Below are 6 crystals of space group P6_3/mmc that contain copper. Their formation energy, elastic constant C13 and mean nearest-neighbour distance were calculated with PET-OMat-S. The program was UPET.

```
crystal  formation energy (eV/atom)  C13 (GPa)  mean nearest-neighbour distance (Å)
MgCuP                       −0.3992         37                                 2.46
ScInCu                      −0.3347         43                                 2.78
ZrCuPb                      −0.0702         69                                 2.81
HfCu3                        0.0126        102                                 2.64
CoCu3                        0.1762         94                                 2.53
CuAgN                        0.7447         69                                 2.21
```

CuAgN has the highest formation energy, with 0.7447 eV/atom. MgCuP has the lowest, with −0.3992 eV/atom. The formation energy and the elastic constant C13 tend to rise together. There may be exceptions. Not every pair follows the trend. For CuAgN, the formation energy is 0.7447 eV/atom and the elastic constant C13 is 69 GPa. For HfCu3, they are 0.0126 eV/atom and 102 GPa. So CuAgN has the higher formation energy but the lower elastic constant C13.